Screening of point defects in crystals that contain silicon by change in volume per atom and distance to the site's neighbours

This table brings together the change in volume per atom and distance to the site's neighbours of 9 point defects in crystals that contain silicon. The numbers come from calculations with PET-OMat-S in UPET.

```
crystal    crystal structure                                                            defect  change in volume (%)  mean distance to neighbours (Å)
NbMnSi                 P-62m                                                          11.1% Ga                  0.89                           2.5159
ZnSiN2                   R3m                                        In-doped, cell of 28 atoms                  3.23                           2.0660
W3MoSi8                 P2/m                                                          6.25% As                  0.93                           2.6674
Si2Ge2SnC               Imm2                                        Ga-doped, cell of 30 atoms                 -1.57                           2.1640
SiGe5N8                  I-4                                        Ga-doped, cell of 28 atoms                  0.89                           1.9300
SiGe                    Imm2  N-doped, −1% biaxial strain in the (001) plane, cell of 32 atoms                 -4.70                           2.2218
SiC                   P6_3mc                                        Sb-doped, cell of 32 atoms                  2.71                           2.0728
Zr5Si3              P6_3/mcm                                        As-doped, cell of 32 atoms                  0.00                           2.9603
TiSi                    Pnma                                        Hf-doped, cell of 32 atoms                  1.05                           2.6886
```

Sorting by distance to the site's neighbours leaves the change in volume per atom without a clear pattern. Among these crystals, In-doped ZnSiN2 has the largest change in volume per atom, at 3.23 %, while N-doped SiGe has the smallest change in volume per atom, at -4.70 %.